The table below gives the volume per atom and maximum zone-centre phonon frequency without LO shift of 9 crystals that contain lanthanum, all calculated with SevenNet-0 in SevenNet.

\begin{tabular}{lrr}
\hline
crystal & volume per atom (Å³) & max. phonon at Γ, no LO shift (cm⁻¹) \\
\hline
La2PdSiO6 (P4/mmm) & 12.305 & 919.3 \\
CaLaTiAlO6 (F-43m) & 11.366 & 818.5 \\
LiLaTe2O8 (I-4) & 14.036 & 720.8 \\
SrLiLaNb3O9 (P3m1) & 13.463 & 693.0 \\
LaYCdO4 (I4mm) & 15.348 & 649.1 \\
BaLa2Cu2O6 (I4/mmm) & 14.393 & 520.9 \\
LaZrFe4Si4 (C2/m) & 14.872 & 424.7 \\
LaMnCoSi2 (I-4m2) & 16.736 & 367.9 \\
LiLaSb2 (P4/nmm) & 26.673 & 323.4 \\
\hline
\end{tabular}

In this table the largest volume per atom belongs to LiLaSb2 (26.673 Å³) and the smallest to CaLaTiAlO6 (11.366 Å³). A larger volume per atom generally goes with a lower maximum zone-centre phonon frequency without LO shift in this table, with some exceptions.

One exception is La2PdSiO6: its volume per atom of 12.305 Å³ is larger than the 11.366 Å³ of CaLaTiAlO6, but its maximum zone-centre phonon frequency without LO shift, 919.3 cm⁻¹, is higher than that of CaLaTiAlO6, 818.5 cm⁻¹. A mean volume per atom of 13.485 Å³ is found for the 6 crystals that contain oxygen, and one of 19.427 Å³ for the remainder.